## Crystals that contain boron compared by mean nearest-neighbour distance and density

Using Quantum ESPRESSO with PBEsol, we computed the mean nearest-neighbour distance and density of 17 crystals that contain boron. The table summarizes the results. The mean atomic mass is not a calculated result but follows from the formula.

| crystal | mean atomic mass (u) | mean nearest-neighbour distance (Å) | density (g/cm³) |
|---|---|---|---|
| B2SbAs (P3m1) | 54.6 | 2.1215 | 5.8 |
| GaBAsP (P3m1) | 46.6 | 2.1549 | 4.7 |
| BP (R-3m) | 20.9 | 1.8599 | 3.0 |
| CsBC7 (Amm2) | 25.3 | 1.6375 | 2.9 |
| GaB3P4 (Cm) | 28.3 | 2.0004 | 3.5 |
| In3BAs4 (Cm) | 81.9 | 2.3573 | 5.7 |
| GaBSb2 (P-4m2) | 81.0 | 2.4006 | 5.9 |
| Al5BN6 (P3m1) | 19.1 | 1.8042 | 3.3 |
| GaBAsP (R3m) | 46.6 | 2.0899 | 4.6 |
| InBSb2 (P3m1) | 92.3 | 2.4263 | 6.1 |
| AlB3N4 (Pm) | 14.4 | 1.5415 | 3.2 |
| AlBSb2 (R3m) | 70.3 | 2.3794 | 5.0 |
| GaB2Sb3 (Imm2) | 76.1 | 2.3251 | 6.1 |
| VBO3 (R-3c) | 21.9 | 1.5092 | 4.2 |
| AlIn4BAs6 (P3m1) | 78.9 | 2.4647 | 5.3 |
| CrBO3 (R-3c) | 22.2 | 1.5028 | 4.3 |
| Sc2ZrB6 (R-3m) | 27.3 | 2.0424 | 4.6 |

As the density rises, the mean atomic mass mostly rises too, though not in every case. Compare Al5BN6 and CsBC7: Al5BN6 has the higher density, 3.3 g/cm³ against 2.9 g/cm³, yet its mean atomic mass of 19.1 u is lower than the 25.3 u found for CsBC7. Although the atoms of CsBC7 are heavier than those of Al5BN6, CsBC7 is less dense, because each atom occupies more volume: 14.505 Å³ against 9.761 Å³. The 5 crystals that contain antimony have a mean density of 5.8 g/cm³, the others 4.1 g/cm³.